Calculations with PBE, run in VASP 6.6.1, provide the density and volume per atom of the 10 crystals that contain scandium in the table below. The calculations do not produce the mean atomic mass. It follows from the formula.

```
crystal	structure	density (g/cm³)	volume per atom (Å³)	mean atomic mass (u)
NaSc3	P4/mmm	2.530	25.90	39.5
ScIn3Rh	Pm-3m	6.370	25.67	98.5
Sc4Hf	Pm-3m	4.733	25.14	71.7
ScHf2	P6_3/mmc	9.677	22.99	134.0
Sc7As	Fm-3m	3.567	22.67	48.7
Sc2AlP3	P4mm	2.584	22.47	35.0
Sc2Si3Se	P-3m1	3.386	20.69	42.2
ScS4	P4/mcc	2.791	20.61	34.6
ScAl3As4	Pm-3m	4.537	19.47	53.2
Sc3H2	Cmmm	3.115	14.59	27.4
```

The density and the mean atomic mass tend to rise together: a higher density usually comes with a higher mean atomic mass. Compare Sc3H2 with NaSc3: the density is 3.115 g/cm³ for Sc3H2 and 2.530 g/cm³ for NaSc3, while the mean atomic mass is 27.4 u and 39.5 u. So the crystal with the higher density here has the lower mean atomic mass.

NaSc3 has heavier atoms than Sc3H2, yet it has the lower density. The reason lies in the volume per atom, which is 25.90 Å³ for NaSc3 and 14.59 Å³ for Sc3H2. The lowest density belongs to NaSc3 (2.530 g/cm³), the highest density to ScHf2 (9.677 g/cm³).